### Results for crystals that contain palladium: density and degree of spin polarisation near the Fermi level

For 7 crystals that contain palladium, the table gives the density and degree of spin polarisation near the Fermi level as calculated with LDA in SIESTA.

| crystal | structure | density (g/cm³) | degree of spin polarisation (%) |
|---|---|---|---|
| MnPdTe2Se2 | P2/m | 7.334 | 30.67 |
| MnPd | CsCl type | 9.833 | 48.06 |
| Co3Pd | Pmm2 | 10.467 | 61.68 |
| FeNiPd | Imm2 | 10.310 | 51.82 |
| CoNi2Pd | P2/m | 10.495 | 76.93 |
| NiPd | R-3m | 11.146 | 74.17 |
| FePdTe2Se2 | P2/m | 7.618 | 49.56 |

At the extremes of density stand NiPd with 11.146 g/cm³ and MnPdTe2Se2 with 7.334 g/cm³. On the whole, the degree of spin polarisation near the Fermi level rises with the density, though not in every case. The tendency does not hold for MnPd and FePdTe2Se2: the density of MnPd is higher (9.833 g/cm³ against 7.618 g/cm³), but its degree of spin polarisation near the Fermi level, 48.06 %, is lower than that of FePdTe2Se2, 49.56 %. A mean density of 10.650 g/cm³ holds for the 3 crystals that contain nickel, and one of 8.813 g/cm³ for the others.